**Computed mean nearest-neighbour distance and formation energy across crystals that contain niobium**

Here are 8 crystals that contain niobium, with their mean nearest-neighbour distance and formation energy as calculated with PBE+D3(BJ) using GPAW 26.7.0.

| crystal | mean nearest-neighbour distance (Å) | formation energy (eV/atom) |
|---|---|---|
| Ti2NbMoS8 (P-6m2) | 2.43 | -1.177 |
| NbWSe4 (P-6m2) | 2.56 | -0.699 |
| Nb2W2TeSe7 (P3m1) | 2.58 | -0.638 |
| NbSn2Se6 (C2/m) | 2.64 | -0.471 |
| KNbSb2O6 (P4mm) | 2.08 | -1.709 |
| NbMoTe2Se2 (P-6m2) | 2.66 | -0.503 |
| NbSbS4 (P3m1) | 2.55 | -0.641 |
| Nb2TeSe3 (P3m1) | 2.62 | -0.757 |

Looking at formation energy alone, NbSn2Se6 leads with -0.471 eV/atom, and KNbSb2O6 trails with -1.709 eV/atom. By and large, the higher the formation energy, the larger the mean nearest-neighbour distance. Not every pair fits. With a formation energy of -0.641 eV/atom, NbSbS4 is ahead of Nb2TeSe3 at -0.757 eV/atom, but its mean nearest-neighbour distance of 2.55 Å is smaller than the 2.62 Å of Nb2TeSe3. Split the table in two. The 5 crystals that contain selenium average -0.614 eV/atom in formation energy, the remainder -1.176 eV/atom.